The table lists the volume per atom, formation energy and density of 12 crystals of three elements, calculated with r2SCAN in VASP 6.6.1. The mean atomic mass is not a calculated result. It follows from the formula.

```
crystal,structure,mean atomic mass (u),volume per atom (Å³),formation energy (eV/atom),density (g/cm³)
BPO4,P3_121,18,9.6,-2.51,3.057
CaSiO3,cubic perovskite,23,9.1,-3.12,4.222
ScNbO4,P-4m2,34,10.6,-3.27,5.274
BaSiF6,R-3m,35,13.0,-3.84,4.463
SrVN2,P2_1/c,42,15.0,-1.31,4.608
Na6BiAs,P4/mmm,53,24.7,-0.49,3.549
Mo3B2C,Amm2,54,11.0,-0.07,8.098
Al4Co2Pt,Cm,60,13.1,-0.54,7.621
GaIn5N6,Amm2,61,14.3,-0.04,7.063
ZrHf3O8,R-3m,63,10.7,-3.82,9.741
Ge2PbS3,Immm,75,22.1,-0.28,5.625
Hg6Se5S,R3,136,29.1,-0.23,7.756
```

The extremes of density are ZrHf3O8 with 9.741 g/cm³ and BPO4 with 3.057 g/cm³. On the whole, the density is higher where the mean atomic mass is higher. Ge2PbS3 and Mo3B2C go against this: Ge2PbS3 has the higher mean atomic mass (75 u against 54 u), yet its density is lower (5.625 g/cm³ against 8.098 g/cm³). Why is Ge2PbS3 less dense than Mo3B2C when its atoms are heavier? They take up more room, 22.1 Å³ per atom compared with 11.0 Å³. Na6BiAs and ScNbO4 are a further exception. Na6BiAs has the higher mean atomic mass (53 u against 34 u), yet its density of 3.549 g/cm³ is lower than that of ScNbO4, which is 5.274 g/cm³. Na6BiAs has heavier atoms than ScNbO4, yet it is less dense. The reason is the volume per atom, which is 24.7 Å³ for Na6BiAs and only 10.6 Å³ for ScNbO4. A similar mean atomic mass need not mean a similar density: Na6BiAs and Mo3B2C have mean atomic masses of 53 u and 54 u but densities of 3.549 g/cm³ and 8.098 g/cm³.